**Band gaps across crystals of space group I-4**

Below are band gaps of 19 crystals of space group I-4. The values come from r2SCAN calculations run in GPAW 26.7.0. The mass column is derived from the formula alone.

| crystal | mean atomic mass (u) | band gap (eV) |
|---|---|---|
| TaVAl2O8 | 34.5 | 2.348 |
| AlGaCdS4 | 48.2 | 2.979 |
| ZrZnCu2Se4 | 74.9 | 1.070 |
| GaCuSiSe4 | 68.2 | 1.860 |
| Pd3As | 98.5 | 0.000 |
| CuAgHgPbS4 | 88.4 | 0.000 |
| MgZnSn2As4 | 78.3 | 0.611 |
| BeCdGe2As4 | 70.8 | 0.633 |
| NaScW2O8 | 47.0 | 3.665 |
| Sc2TaNbO8 | 41.0 | 3.854 |
| AlTlCdTe4 | 122.0 | 0.736 |
| HfGe2SnO8 | 47.5 | 3.186 |
| InCuGeSe4 | 81.0 | 1.051 |
| In2HgSe4 | 106.6 | 1.067 |
| CuAg2AsS4 | 60.3 | 0.602 |
| In2CdS4 | 67.2 | 1.990 |
| SiGeS4 | 38.2 | 2.779 |
| CuAuRe2O8 | 63.4 | 0.787 |
| NaSrLiGeS4 | 39.8 | 2.840 |

Mean atomic mass and band gap tend to move in opposite directions: where mean atomic mass is higher, band gap is usually smaller. Compare In2HgSe4 and CuAg2AsS4: mean atomic mass is 106.6 u and 60.3 u, band gap is 1.067 eV and 0.602 eV. So In2HgSe4 has the higher mean atomic mass but the larger band gap.

Not all of these crystals are known to be makeable. Some are purely hypothetical, and these calculations cannot tell which can be made.